The following table gives the calculated lattice parameter a, transverse speed of sound and Young's modulus of 8 crystals of space group Pn-3m. The calculations were carried out with PBEsol in VASP 6.6.1.

| crystal | a (Å) | transverse speed of sound (km/s) | Young's modulus (GPa) |
|---|---|---|---|
| Al3GaAu2 | 6.01 | 2.142 | 102.8 |
| NaLi3S2 | 5.94 | 3.477 | 52.5 |
| Ca3MgGe2 | 6.96 | 2.602 | 49.7 |
| NaLi3Te2 | 6.71 | 2.030 | 34.5 |
| Na3LiTe2 | 7.10 | 1.849 | 27.2 |
| Au2S | 5.24 | 0.591 | 10.2 |
| Au2O | 4.69 | 0.403 | 6.4 |
| Au2Se | 5.50 | 0.446 | 5.6 |

The Young's modulus tends to be higher where the transverse speed of sound is higher. Comparison of NaLi3S2 with Al3GaAu2 shows a departure from this pattern. The transverse speed of sound of NaLi3S2 is higher (3.477 km/s compared with 2.142 km/s), whereas its Young's modulus is lower (52.5 GPa compared with 102.8 GPa). When one element is exchanged for its heavier homologue down the group, as in Au2O 6.4 GPa, Au2S 10.2 GPa, Au2Se 5.6 GPa, the Young's modulus does not change in a single direction.